### Calculated density and lattice parameter c of crystals of space group P2_1/c that contain sulfur

Below we give the density and lattice parameter c for 8 crystals of space group P2_1/c that contain sulfur, as calculated with LDA in VASP.

```
crystal  density (g/cm³)   c (Å)
SiS2O6              2.97  8.3548
ZrS2                4.42  6.2548
SrSnS2              4.57  5.8677
BaSnS2              4.86  6.1621
FeAsS               6.60  5.6540
PbSnS2              6.80  5.8104
HfS2                7.09  6.2010
TaSN                9.61  5.4445
```

The density ranges from 2.97 g/cm³ for SiS2O6 to 9.61 g/cm³ for TaSN. A larger lattice parameter c mostly goes with a lower density in this set. HfS2 and SrSnS2 illustrate a departure: the lattice parameter c is 6.2010 Å for HfS2 and 5.8677 Å for SrSnS2, but the density of HfS2 (7.09 g/cm³) is higher than that of SrSnS2 (4.57 g/cm³). The density separates ZrS2 (4.42 g/cm³) from HfS2 (7.09 g/cm³), even though their lattice parameter c nearly matches (6.2548 Å and 6.2010 Å). With LDA, volumes tend to fall slightly below measured values, which raises the densities slightly.